**Results for crystals that contain tellurium: Poisson's ratio, longitudinal speed of sound and band gap**

Each row of the table is one of 13 crystals that contain tellurium. The columns hold Poisson's ratio, longitudinal speed of sound and band gap, and these were computed in SIESTA with WC.

```
crystal       structure  Poisson's ratio  longitudinal speed of sound (km/s)  band gap (eV)
MgNi2Te3         P6_322             0.35                               4.117           0.00
GaInAg2Te4          I-4             0.36                               3.393           0.19
Hg4TeSe3           Cmmm             0.35                               3.265           0.00
PtTeS             F-43m             0.31                               3.108           0.57
HgTe          rock salt             0.36                               3.237           0.00
Zn4TeSe2S          Pmm2             0.32                               4.308           0.93
PbTe          rock salt             0.26                               3.160           0.73
ZnTe          rock salt             0.31                               4.082           0.00
GaCuTe2           I-42d             0.30                               3.917           0.30
Sn3TeSe2           Immm             0.28                               3.763           0.00
AlAgTe2           I-42d             0.37                               3.699           1.20
Pb4TeSe3           Cmmm             0.26                               3.395           0.21
HgTe        zinc blende             0.35                               2.983           0.00
```

Knowing the band gap of a crystal here tells us little about its Poisson's ratio. The two are not clearly related.